**Comparing formation energy, volume per atom and density across crystals of three elements**

To get a feel for how such data can be read, we start from a table of 12 crystals of three elements. Their formation energy, volume per atom and density were calculated with SevenNet-l3i5 in SevenNet. The values of mean atomic mass are not outcomes of the calculations but follow from the formula of each crystal.

```
crystal   structure  formation energy (eV/atom)  mean atomic mass (u)  volume per atom (Å³)  density (g/cm³)
LiNbO2     P6_3/mmc                     −2.3329                  33.0                  9.90            5.528
Ti2Pb2O5     P4/mmm                     −2.0573                  65.6                 14.48            7.521
Li7InO4        C2/m                     −1.3878                  18.9                 13.28            2.369
Hf4CN          Cmmm                     −0.9403                 123.3                 15.95           12.842
TiWN2         P-3m1                     −0.8925                  64.9                 10.12           10.649
Zn5TeSe4      I-4m2                     −0.6601                  77.0                 24.78            5.163
MgZn3Te4      I-42m                     −0.5781                  91.4                 30.81            4.923
Ca2AgGe      P4/mmm                     −0.4707                  65.2                 24.89            4.347
Co2SiGe      Pmn2_1                     −0.3678                  54.6                 12.48            7.272
W2Si3Ge        Amm2                     −0.2460                  87.4                 14.13           10.274
Cr2GeC     P6_3/mmc                     −0.1641                  47.2                 11.26            6.957
Zn3BN3       P4/mmm                     −0.0404                  35.6                 10.67            5.535
```

The volume per atom and the mean atomic mass generally go up together here: where the volume per atom is larger, the mean atomic mass is usually higher too. Not every pair follows the trend, however. Li7InO4 has a larger volume per atom than TiWN2, with 13.28 Å³ compared with 10.12 Å³, but its mean atomic mass of 18.9 u is lower than the 64.9 u of TiWN2.

Of all the crystals listed, MgZn3Te4 has the largest volume per atom (30.81 Å³) and LiNbO2 the smallest (9.90 Å³). Averaged over the 3 crystals that contain zinc, the volume per atom is 22.09 Å³. For all the other crystals, the average is 14.05 Å³.